The calculated degree of spin polarisation near the Fermi level and maximum atomic spin moment of a set of crystals that contain cobalt

What follows is a set of 11 crystals that contain cobalt, with the degree of spin polarisation near the Fermi level and maximum atomic spin moment of each worked out by calculation with PBEsol in VASP 6.6.1.

\begin{tabular}{lrrr}
\hline
crystal & structure & degree of spin polarisation (\%) & max. spin moment of an atom (μB) \\
\hline
AlCoCu4Ag2 & Pmm2 & 58.62 & 1.5 \\
AlCoNiCu & P4mm & 53.95 & 1.5 \\
MnFe3CoPd3 & P-4m2 & 52.82 & 3.6 \\
InCoO3 & cubic perovskite & 71.48 & 1.3 \\
HfMnCo & Imma & 6.16 & 0.9 \\
LaCoP3 & C2/m & 0.33 & 0.5 \\
MnCo2Pd5 & Cmmm & 57.49 & 3.6 \\
CoIrRu & I4mm & 1.71 & 0.8 \\
CrCoBi2O6 & P4mm & 78.01 & 2.5 \\
VCo2Ge & Heusler & 19.91 & 1.0 \\
TaCoIr & Imma & 17.27 & 0.6 \\
\hline
\end{tabular}

On the whole, crystals with a larger maximum atomic spin moment also have a higher degree of spin polarisation near the Fermi level, though the rule is not strict. The trend is not without exceptions. The maximum atomic spin moment of MnFe3CoPd3 is larger than that of InCoO3, 3.6 μB compared with 1.3 μB, but the degree of spin polarisation near the Fermi level of MnFe3CoPd3 is lower: 52.82 % against 71.48 %. Those 3 crystals that contain manganese come out at 2.7 μB for the mean maximum atomic spin moment, and the remaining crystals at 1.2 μB.

It is worth remembering that such calculations say nothing about whether every one of these crystals can be synthesised. Some are known only as predictions.